The table below lists the gap between filled and empty levels and defect formation energy of 9 carbon vacancies, all calculated with r2SCAN in VASP 6.6.1.

| crystal | crystal structure | defect | gap between filled and empty levels (eV) | defect formation energy (eV) |
|---|---|---|---|---|
| CaCO3 | R-3c | C vacancy, cell of 29 atoms | 3.578 | 7.030 |
| CO2 | P4_12_12 | C vacancy, cell of 23 atoms | 0.000 | 5.188 |
| Si5SnC6 | Cm | C vacancy (site 3 of 6), cell of 35 atoms | 0.000 | 4.837 |
| SiC | P6_3mc | C vacancy (site 1 of 2), cell of 71 atoms | 0.000 | 4.649 |
| Na2PtC2 | P-3m1 | C vacancy, cell of 29 atoms | 0.380 | 4.066 |
| TiSi4C5 | Cm | C vacancy (site 4 of 5), cell of 29 atoms | 0.033 | 3.144 |
| Ti2Si3C5 | P3m1 | C vacancy (site 2 of 5), cell of 29 atoms | 0.000 | 3.107 |
| HfSiC2 | P3m1 | C vacancy (site 4 of 6), cell of 35 atoms | 0.000 | 2.208 |
| Si5C3 | P-43m | C vacancy, cell of 31 atoms | 0.236 | -0.227 |

The highest defect formation energy in the table was found for the C vacancy in CaCO3 (7.030 eV), the lowest defect formation energy for the C vacancy in Si5C3 (-0.227 eV). Within this set, knowing the gap between filled and empty levels of a crystal said little about its defect formation energy. Among the crystals in the table, 6 contain silicon. Their mean defect formation energy came to 2.953 eV, while the remaining crystals averaged 5.428 eV.

The defect energies were for neutral defects, with atoms added or removed by exchange with the pure elements.